## Table: volume per atom, maximum zone-centre phonon frequency without LO shift and shear modulus for crystals that contain silicon

Below are the volume per atom, maximum zone-centre phonon frequency without LO shift and shear modulus of 17 crystals that contain silicon. None of these numbers comes from experiment. They were all calculated in MACE at the MACE-MPA-0 level.

| crystal | structure | volume per atom (Å³) | max. phonon at Γ, no LO shift (cm⁻¹) | shear modulus (GPa) |
|---|---|---|---|---|
| Si6C5 | C2/m | 9.69 | 678 | 99.91 |
| Ca2TiSiO6 | P4/mmm | 10.51 | 824 | 126.26 |
| Si3Ge3N8 | C2 | 10.72 | 890 | 116.76 |
| ZnSiN2 | P3m1 | 10.86 | 963 | 87.14 |
| FeNi3Si4 | R3 | 10.94 | 384 | 92.49 |
| NbSi3C4 | P-4m2 | 11.39 | 733 | 72.27 |
| Hf2SiN4 | spinel | 11.55 | 790 | 149.25 |
| Zr2HfSiO8 | Cmmm | 11.73 | 779 | 95.07 |
| Ta2Nb2SiC3 | R3m | 12.74 | 612 | 95.20 |
| Cr3MoSi4 | R3 | 13.22 | 418 | 104.99 |
| NbWMoSi6 | Fmm2 | 13.77 | 409 | 172.65 |
| HfWSi4 | P2/c | 14.69 | 357 | 106.76 |
| MoSiGe | Pnma | 15.00 | 333 | 120.13 |
| ZrTaSiC | P4/mmm | 15.11 | 407 | 99.47 |
| HfNbSi | Pnma | 17.60 | 357 | 92.38 |
| Hf4PtSi3 | Pm | 17.64 | 345 | 77.58 |
| ZnSiSbP | I2_12_12_1 | 23.50 | 379 | 25.39 |

Now compare volume per atom and maximum zone-centre phonon frequency without LO shift. Crystals with a larger volume per atom mostly have a lower maximum zone-centre phonon frequency without LO shift. This is a tendency, not a strict rule. The trend does not hold for every pair. Compare Ta2Nb2SiC3 with FeNi3Si4. The volume per atom of Ta2Nb2SiC3 is 12.74 Å³, that of FeNi3Si4 is 10.94 Å³. But the maximum zone-centre phonon frequency without LO shift of Ta2Nb2SiC3 is higher, at 612 cm⁻¹ against 384 cm⁻¹.